Results for films with (11-20) faces: density of states near the Fermi level and work function

The table lists the density of states near the Fermi level and work function of 11 films with (11-20) faces. All values come from calculations with LDA in CP2K 2026.2. The calculations use crystal structures relaxed beforehand with another method, PBE.

| crystal | crystal structure | film | DOS within 0.2 eV of the Fermi level (states/eV per atom) | work function (eV) |
|---|---|---|---|---|
| TiMoHN(11-20) | R3m | 4.4 Å | 0.602 | 3.741 |
| FeNi(11-20) | R-3m | 5.0 Å | 1.118 | 4.211 |
| ZrTiGe2(11-20) | P-6m2 | 5.9 Å | 0.712 | 4.220 |
| Si2GeC(11-20) | P3m1 | 8.7 Å | 0.180 | 4.547 |
| Sb(11-20) | R-3m | 17.5 Å | 0.342 | 4.635 |
| Co3Ge2(11-20) | P-6m2 | 3.9 Å | 1.322 | 4.689 |
| CoAgAs2(11-20) | P-3m1 | 3.8 Å | 0.785 | 4.776 |
| Ni2SeS(11-20) | P-6m2 | 3.6 Å | 1.010 | 4.957 |
| MoP(11-20) | WC type | 8.1 Å | 0.960 | 4.973 |
| Fe2TeSe(11-20) | P-6m2 | 4.0 Å | 1.643 | 5.123 |
| VB2(11-20) | P6/mmm | 6.0 Å | 0.354 | 5.761 |

VB2(11-20) shows the largest work function in the table, at 5.761 eV, while TiMoHN(11-20) shows the smallest work function, at 3.741 eV. The work function and the density of states near the Fermi level show no clear relation in this table. The work function hardly differs between Sb(11-20) and Co3Ge2(11-20), at 4.635 eV and 4.689 eV, while the density of states near the Fermi level differs clearly, at 0.342 states/eV per atom and 1.322 states/eV per atom.